In CP2K 2026.2, we ran PBE calculations on 12 crystals of space group P4/mmm that contain oxygen. The table holds the resulting density, formation energy and volume per atom. The mean atomic mass follows from the formula of each crystal, so it is not a calculated result.

```
crystal,density (g/cm³),formation energy (eV/atom),mean atomic mass (u),volume per atom (Å³)
SnPbBi2O6,8.2,-0.61,84.0,17.0
NbSn2BiO6,6.7,-1.21,63.5,15.7
CsGaTc2O6,6.0,-1.29,49.3,13.7
CaZnGe2O6,5.4,-1.49,34.7,10.7
CrRe2O9,6.1,-1.61,47.4,12.9
Re2WO9,7.2,-1.89,58.4,13.5
ZrSiO4,5.1,-2.25,30.6,9.9
ScNbPb2O6,7.8,-2.26,64.8,13.9
BaSrWMoO6,7.5,-2.40,60.1,13.2
K3Ta2NbO9,6.1,-2.65,47.7,12.9
Ba2TiNbO6,6.2,-2.97,51.1,13.8
BaCaZr2O6,5.1,-3.21,45.6,14.8
```

In most cases, the crystals whose density is higher are also those whose mean atomic mass is higher. One exception is CrRe2O9, whose density of 6.1 g/cm³ is higher than the 6.0 g/cm³ of CsGaTc2O6, whilst its mean atomic mass, 47.4 u, is lower than 49.3 u. Density is the mean atomic mass divided by the volume per atom. With the mass in u and the volume in Å³, multiplying by 1.6605 gives the density in g/cm³.